### A table of crystals that contain silicon with their formation energy, volume per atom and density

For 12 crystals that contain silicon, the table gives the formation energy, volume per atom and density. These are calculated values, obtained with r2SCAN in VASP 6.6.1. The mean atomic mass is not a result of the calculations. It follows directly from the formula of each crystal.

| crystal | structure | formation energy (eV/atom) | volume per atom (Å³) | density (g/cm³) | mean atomic mass (u) |
|---|---|---|---|---|---|
| SiPb7 | P3m1 | 0.2889 | 38.784 | 7.9 | 184.81 |
| Ta4SiC3 | P6_3/mmc | -0.6428 | 12.428 | 13.2 | 98.49 |
| Si8Pb5C | R3m | 0.5057 | 22.990 | 6.6 | 90.91 |
| NiPtSi2 | Pm | -0.5785 | 13.540 | 9.5 | 77.49 |
| Hf2TiNbSi8 | Pmm2 | -0.5050 | 15.346 | 6.5 | 60.20 |
| CoNiIrSi6 | P3m1 | -0.4364 | 13.531 | 6.5 | 53.15 |
| Ag3SiP7 | P2_1/m | -0.0637 | 18.694 | 4.6 | 51.68 |
| ZrVSi4 | P2 | -0.4046 | 14.583 | 4.8 | 42.42 |
| Co3RuSi8 | R-3m | -0.3788 | 13.070 | 5.3 | 41.88 |
| Si3SnC4 | Amm2 | 0.0284 | 11.699 | 4.5 | 31.38 |
| NaSi5 | P-42_1m | 0.1646 | 18.089 | 2.5 | 27.24 |
| Si11C | P3m1 | 0.1772 | 18.477 | 2.4 | 26.75 |

The volume per atom is largest for SiPb7, at 38.784 Å³, and smallest for Si3SnC4, at 11.699 Å³. In most of the table, the volume per atom grows with the formation energy, so that a higher formation energy tends to come with a larger volume per atom. Si3SnC4 and Hf2TiNbSi8 go against this. Although Si3SnC4 has the higher formation energy of the two (0.0284 eV/atom and -0.5050 eV/atom), its volume per atom of 11.699 Å³ is smaller than the 15.346 Å³ of Hf2TiNbSi8.